Substitution energy and change in volume per atom for a set of point defects in crystals that contain niobium

For 10 point defects in crystals that contain niobium we calculated the substitution energy and change in volume per atom with r2SCAN, using VASP, and collected the results in the table below.

| crystal | crystal structure | defect | substitution energy (eV) | change in volume (%) |
|---|---|---|---|---|
| Nb3Au2 | I4/mmm | Mo-doped, cell of 25 atoms | 0.01 | -0.642 |
| NbSiC2 | P3m1 | N-doped, cell of 36 atoms | -1.29 | -0.507 |
| Nb2AsP | Cm | Ti-doped, cell of 24 atoms | -0.01 | -0.159 |
| TaNbAl12Mo2 | Pmmm | W-doped, cell of 32 atoms | 0.45 | -0.044 |
| TiNbAl2Ru4 | R-3m | Hf-doped, cell of 32 atoms | -0.13 | 0.449 |
| Nb3Ge | Pm-3n | In-doped, cell of 32 atoms | 1.18 | 1.239 |
| NbO | Pm-3m | Bi-doped, cell of 24 atoms | 4.84 | 3.773 |
| TaNbVN3 | R3 | Bi-doped, cell of 24 atoms | 7.49 | 3.822 |
| TaNb3N4 | Cm | P-doped, cell of 24 atoms | 2.83 | 4.043 |
| NbAu3Te4 | P-43m | Pb-doped, cell of 32 atoms | 1.53 | 6.425 |

As a rule, the change in volume per atom is larger where the substitution energy is higher. This is a tendency, not a strict law. Mo-doped Nb3Au2 and Hf-doped TiNbAl2Ru4 go against this tendency. Mo-doped Nb3Au2 has the higher substitution energy of the two (0.01 eV against -0.13 eV), yet its change in volume per atom (-0.642 %) is smaller than that of Hf-doped TiNbAl2Ru4 (0.449 %). A further exception is Bi-doped NbO. Its substitution energy is higher than that of Pb-doped NbAu3Te4 (4.84 eV against 1.53 eV), but its change in volume per atom is smaller (3.773 % against 6.425 %). The substitution energy ranges from -1.29 eV for N-doped NbSiC2 to 7.49 eV for Bi-doped TaNbVN3. If you separate the 3 crystals that contain tantalum from the others, their mean substitution energy is 3.59 eV, against 0.88 eV for the remainder. All defects are neutral, and their energies refer to atoms exchanged with the pure elements.